Listed are 13 crystals of space group R3 that contain oxygen with their effective hole mass and density, as calculated in VASP with r2SCAN. Mean atomic masses were taken from the formulas and were not a result of the calculations.

```
crystal    mean atomic mass (u)  hole mass (mₑ)  density (g/cm³)
NaLiTa2O6                    49           2.453              7.2
MgCdSn2O6                    47           2.211              6.4
Mg2SiGeO6                    25           2.285              4.5
Y2GaTlO6                     55           2.019              6.9
La2LuScO6                    59           1.162              6.1
Li2SnTeO6                    36           2.490              5.7
MgHf2ZnO6                    54           1.635              7.9
NaHf2BiO6                    68           2.816              8.6
AlGa3O6                      33           1.464              5.9
ScGaIn2O6                    44           1.657              6.2
Sc2AlInO6                    33           1.789              4.9
Al2SnPbO6                    48           1.825              7.2
ScInBi2O6                    67           3.227              7.9
```

The density ranged from 4.5 g/cm³ for Mg2SiGeO6 to 8.6 g/cm³ for NaHf2BiO6. A tendency showed between mean atomic mass and density: the two mostly rose together.

La2LuScO6 and Al2SnPbO6 did not fit the tendency. La2LuScO6 had the higher mean atomic mass, 59 u against 48 u, and still the lower density, 6.1 g/cm³ against 7.2 g/cm³. Volume per atom explains why La2LuScO6 was less dense than Al2SnPbO6 even with heavier atoms. Each atom of La2LuScO6 occupied 16.232 Å³, each atom of Al2SnPbO6 only 10.909 Å³, and density is the mean atomic mass divided by the volume per atom.